# Table of density of states near the Fermi level and change in volume per atom, point defects in crystals that contain silicon

The table below lists density of states near the Fermi level and change in volume per atom for 8 point defects in crystals that contain silicon, calculated with LDA in VASP 6.6.1.

```
crystal    crystal structure                                             defect  DOS within 0.4 eV of the Fermi level (states/eV per atom)  change in volume (%)
TiSi                    Pnma                                           12.5% Bi                                                       0.47                  5.98
CoSi2               fluorite                         Ni-doped, cell of 24 atoms                                                       0.29                  0.24
PdPt3Si4                  Pm  8.33% Co, +1.5% biaxial strain in the (010) plane                                                       0.26                 -1.22
SiSn                    P3m1                         Bi-doped, cell of 24 atoms                                                       0.25                  1.43
WSiGe                   I4mm                                           11.1% Ta                                                       0.22                  0.73
Si7Ge6C                   Cm                                           14.3% Ga                                                       0.16                  0.72
MoSiGe                Pmn2_1                                            12.5% W                                                       0.13                  0.07
Si2Ge2SnC               Imm2                         Bi-doped, cell of 30 atoms                                                       0.11                  1.44
```

Knowing the density of states near the Fermi level of a crystal here tells you little about its change in volume per atom. The largest change in volume per atom in the table belongs to TiSi with 12.5% Bi (5.98 %), the smallest to PdPt3Si4 with 8.33% Co (-1.22 %).